The table below gathers 9 gold vacancies and gives their maximum shift of a host atom and defect formation energy, all calculated with PBEsol in the unnamed code.

<table>
<tr><th>crystal</th><th>crystal structure</th><th>defect</th><th>max. shift of a host atom (Å)</th><th>defect formation energy (eV)</th></tr>
<tr><td>Ag2Au</td><td>Cm</td><td>Au vacancy (site 2 of 4), cell of 35 atoms</td><td>0.05</td><td>0.90</td></tr>
<tr><td>AgAu2Pt3</td><td>Amm2</td><td>Au vacancy (site 1 of 2), cell of 35 atoms</td><td>0.09</td><td>0.79</td></tr>
<tr><td>AuPt</td><td>P4/mmm</td><td>Au vacancy, cell of 31 atoms</td><td>0.09</td><td>1.36</td></tr>
<tr><td>K2AuBr4</td><td>P4/mmm</td><td>Au vacancy, cell of 27 atoms</td><td>0.39</td><td>0.27</td></tr>
<tr><td>Cs4Au6S5</td><td>P31m</td><td>Au vacancy, cell of 29 atoms</td><td>0.34</td><td>1.18</td></tr>
<tr><td>Ag2Au7</td><td>P-31m</td><td>Au vacancy (next to 2 Ag and 10 Au), cell of 26 atoms</td><td>0.07</td><td>0.74</td></tr>
<tr><td>AgAu3</td><td>R-3m</td><td>Au vacancy (site 1 of 4), cell of 31 atoms</td><td>0.07</td><td>0.53</td></tr>
<tr><td>SrGa2Au2</td><td>P4/nmm</td><td>Au vacancy (4-fold site), cell of 29 atoms</td><td>0.16</td><td>1.18</td></tr>
<tr><td>AuPd2</td><td>Immm</td><td>Au vacancy, cell of 26 atoms</td><td>0.08</td><td>1.70</td></tr>
</table>

The Au vacancy in Ag2Au has the smallest maximum shift of a host atom in the table (0.05 Å), and the Au vacancy in K2AuBr4 the largest (0.39 Å). The maximum shift of a host atom and the defect formation energy show no clear connection in this table. Each defect is neutral, and its energy is given for atoms traded with the pure elements.